# Maximum atomic spin moment, maximum shift of a host atom and gap between filled and empty levels of point defects in crystals that contain fluorine

Below are calculated values of the maximum atomic spin moment, maximum shift of a host atom and gap between filled and empty levels for 8 point defects in crystals that contain fluorine. The method throughout was PBEsol, run in VASP 6.6.1.

| crystal | crystal structure | defect | max. spin moment of an atom (μB) | max. shift of a host atom (Å) | gap between filled and empty levels (eV) |
|---|---|---|---|---|---|
| Cs2SiF6 | Fm-3m | F vacancy, cell of 35 atoms | 0.198 | 0.04 | 1.4 |
| NaAuF4 | I4/mcm | F interstitial, cell of 25 atoms | 0.326 | 0.26 | 0.0 |
| KMgF3 | cubic perovskite | F vacancy, cell of 39 atoms | 0.039 | 0.04 | 1.0 |
| CdSnF6 | R-3 | Cd-on-Sn antisite, +1.2% biaxial strain in the (0001) plane, cell of 32 atoms | 0.285 | 0.11 | 0.0 |
| ZrHfN2F2 | P-4m2 | Hf vacancy, cell of 23 atoms | 0.310 | 0.56 | 0.1 |
| ScF3 | ReO3 type | F vacancy, cell of 31 atoms | 0.212 | 0.07 | 0.3 |
| GdOF | R-3m | Gd interstitial, cell of 25 atoms | 7.203 | 0.16 | 0.0 |
| SrCaF4 | R-3m | Ca vacancy, cell of 23 atoms | 0.188 | 0.20 | 0.0 |

By and large, the maximum shift of a host atom falls as the gap between filled and empty levels rises. Crystals whose gap between filled and empty levels is larger tend to have a maximum shift of a host atom that is smaller. Compare the Hf vacancy in ZrHfN2F2 and the Cd-on-Sn antisite in CdSnF6. Although the Hf vacancy in ZrHfN2F2 has the larger gap between filled and empty levels (0.1 eV, with 0.0 eV for the Cd-on-Sn antisite in CdSnF6), its maximum shift of a host atom is larger, at 0.56 Å against 0.11 Å.